### Mean nearest-neighbour distance and band gap of sheets that contain silicon

For 9 sheets that contain silicon, the mean nearest-neighbour distance and band gap were calculated with LDA using SIESTA. The results are collected in the following table.

| crystal | form | mean nearest-neighbour distance (Å) | band gap (eV) |
|---|---|---|---|
| ZnSiCl6 | single layer | 2.252 | 3.64 |
| Zn3SiPb2Cl18 | single layer | 2.383 | 1.30 |
| Cr2SiGeTe6 | 2 layers | 2.552 | 0.25 |
| TiSiTe | single layer | 2.638 | 0.00 |
| ZrSiTe | single layer | 2.755 | 0.00 |
| Zn3Si2PbCl18 | single layer | 2.317 | 1.25 |
| SiS2 | 3 layers | 2.303 | 1.24 |
| SiSnTe | single layer | 2.884 | 0.00 |
| HfSiTe | single layer | 2.727 | 0.00 |

Separating out the 3 crystals that contain chlorine gives a mean band gap of 2.06 eV for this subset and 0.25 eV for the others. As a rule, though not without exceptions, a larger mean nearest-neighbour distance is accompanied by a smaller band gap. The trend does not hold for all pairs. The mean nearest-neighbour distance of Zn3SiPb2Cl18 is larger than that of SiS2 (2.383 Å against 2.303 Å), but its band gap is larger (1.30 eV against 1.24 eV).